## Calculated density, lattice parameter a and formation energy for crystals with the rock-salt structure

This table holds calculated density, lattice parameter a and formation energy for 12 crystals with the rock-salt structure. The method was MACE-MPA-0, and the program MACE 0.3.16. The column for mean atomic mass is obtained from the formula of each crystal and not from the calculations.

```
crystal,density (g/cm³),a (Å),mean atomic mass (u),formation energy (eV/atom)
PbSe,7.9,6.23,143.09,-0.576
TbSe,8.2,5.78,118.95,-1.785
WN,15.5,4.40,98.92,0.183
SnSe,5.9,6.05,98.84,-0.437
GeSe,5.5,5.66,75.80,-0.220
AgCl,5.3,5.63,71.66,-0.530
CuSe,6.9,5.15,71.26,-0.064
CuCl,4.8,5.15,49.50,-0.299
CoSi,5.7,4.67,43.51,0.121
FeSi,5.6,4.65,41.97,0.215
NiC,7.0,4.06,35.35,1.050
CaSi,2.0,6.11,34.08,0.188
```

Among these crystals the lattice parameter a is largest for PbSe (6.23 Å) and smallest for NiC (4.06 Å). A larger lattice parameter a mostly goes together with a lower formation energy in this table.

One departure from this concerns CaSi and CuCl. Although the lattice parameter a of CaSi is larger, at 6.11 Å against 5.15 Å, its formation energy is higher, at 0.188 eV/atom against -0.299 eV/atom. The lattice parameter a grows at each step of the series GeSe 5.66 Å, SnSe 6.05 Å, PbSe 6.23 Å, in which one element descends its group. Averaged over the 5 crystals that contain selenium, the lattice parameter a is 5.77 Å, against 4.95 Å for the remaining crystals.